## Calculated effective electron mass, formation energy, band gap and mean nearest-neighbour distance of crystals of space group P4/mmm

Table 1 lists the effective electron mass, formation energy, band gap and mean nearest-neighbour distance of 9 crystals of space group P4/mmm, calculated at the PBEsol level with VASP. With PBEsol, calculated band gaps usually fall below the measured values.

| crystal | electron mass (mₑ) | formation energy (eV/atom) | band gap (eV) | mean nearest-neighbour distance (Å) |
|---|---|---|---|---|
| La2MgGeO6 | 0.5 | -2.88 | 2.96 | 2.0327 |
| Ba2LiAlO4 | 0.4 | -2.56 | 1.83 | 2.0636 |
| LaTa2TlO7 | 0.5 | -2.82 | 2.10 | 2.1052 |
| NbInGe2O6 | 0.3 | -1.44 | 0.68 | 2.1113 |
| Ba2LiGaO4 | 0.3 | -2.22 | 1.62 | 2.0803 |
| NaLaZr2O6 | 0.6 | -3.25 | 3.10 | 2.2077 |
| BaSr2Sn4PbO12 | 0.2 | -2.10 | 1.18 | 2.2053 |
| KN3 | 0.7 | -0.23 | 3.54 | 1.6231 |
| KBaI2Br | 0.4 | -1.79 | 3.21 | 3.4570 |

Crystals with a larger band gap tend to have a larger effective electron mass as well. Exceptions do occur. KBaI2Br has a larger band gap than La2MgGeO6 (3.21 eV against 2.96 eV), yet its effective electron mass is smaller (0.4 mₑ against 0.5 mₑ). Among the crystals listed, the largest effective electron mass is found for KN3, at 0.7 mₑ, while BaSr2Sn4PbO12 has the smallest, at 0.2 mₑ. Averaged over the 4 crystals that contain barium, the effective electron mass is 0.3 mₑ. The remaining ones average 0.5 mₑ.